**Calculated layer spacing and mean nearest-neighbour distance for sheets that contain silver**

The table below lists the layer spacing and mean nearest-neighbour distance of 7 sheets that contain silver. All values were calculated with PET-MAD-S 1.6+D3(BJ) in UPET.

| crystal | form | layer spacing (Å) | mean nearest-neighbour distance (Å) |
|---|---|---|---|
| CuAgF4 | 2 layers | 2.9288 | 1.858 |
| AgBiP2Se6 | 2 layers | 6.7186 | 2.333 |
| AgBiPCl | 2 layers | 7.1993 | 2.654 |
| AgBiCl2O | 2 layers | 6.4149 | 2.425 |
| Ag2IBr | parallel, I over a hollow | 7.0531 | 2.775 |
| AgBiAsCl | 4 layers | 7.2357 | 2.711 |
| ScAgP2S6 | 2 layers | 6.4480 | 2.157 |

On the whole, the layer spacing tends to be larger where the mean nearest-neighbour distance is larger. An exception is AgBiCl2O: its mean nearest-neighbour distance is larger than that of AgBiP2Se6 (2.425 Å against 2.333 Å), yet its layer spacing is smaller (6.4149 Å against 6.7186 Å). Among these crystals, the mean nearest-neighbour distance is largest for Ag2IBr (2.775 Å) and smallest for CuAgF4 (1.858 Å).